I used CP2K 2026.2 with LDA to calculate the formation energy and density of 8 crystals of space group Cm, and the table lists the results.

| crystal | formation energy (eV/atom) | density (g/cm³) |
|---|---|---|
| GeSn2Te3Se | -0.15 | 6.35 |
| In3SbAs2 | -0.16 | 5.76 |
| Ga5InSb3As3 | -0.18 | 5.65 |
| SiTe3S | 0.05 | 5.53 |
| In4SbAsP2 | -0.17 | 5.40 |
| MgZn2CdSe2S2 | -0.86 | 4.50 |
| AlGaIn2AsP3 | -0.34 | 4.49 |
| Mg3ZnTe4 | -0.70 | 4.27 |

The formation energy ranges from -0.86 eV/atom for MgZn2CdSe2S2 to 0.05 eV/atom for SiTe3S. The table shows a general trend of higher densities in crystals with higher formation energies. SiTe3S does not fit this tendency: its formation energy is higher than that of In3SbAs2 (0.05 eV/atom against -0.16 eV/atom), yet its density is lower (5.53 g/cm³ against 5.76 g/cm³).

LDA generally gives slightly smaller volumes than measured, and hence slightly higher densities.